### Results for crystals of space group Pmm2 that contain carbon: Fermi velocity and density of states near the Fermi level

The table lists Fermi velocity and density of states near the Fermi level for 8 crystals of space group Pmm2 that contain carbon, calculated with PBE in GPAW.

```
crystal  mean Fermi velocity (×10⁵ m/s)  DOS within 0.2 eV of the Fermi level (states/eV per atom)
SiGe2C                             9.14                                                      0.229
SiPb2C                             8.05                                                      0.326
SiSn2C                             6.01                                                      0.464
TaSnPbC                            4.87                                                      0.343
HfSiSnC                            3.19                                                      0.717
HfTaSnC                            3.15                                                      0.677
ZrTaC2                             3.14                                                      0.673
TiSiSnC                            2.59                                                      0.642
```

On the whole, Fermi velocity decreases as density of states near the Fermi level increases. Entries with a higher density of states near the Fermi level mostly show a lower Fermi velocity. HfSiSnC and TiSiSnC deviate from this tendency. HfSiSnC has the higher density of states near the Fermi level of the two (0.717 states/eV per atom against 0.642 states/eV per atom), yet its Fermi velocity is higher than that of TiSiSnC (3.19 ×10⁵ m/s against 2.59 ×10⁵ m/s).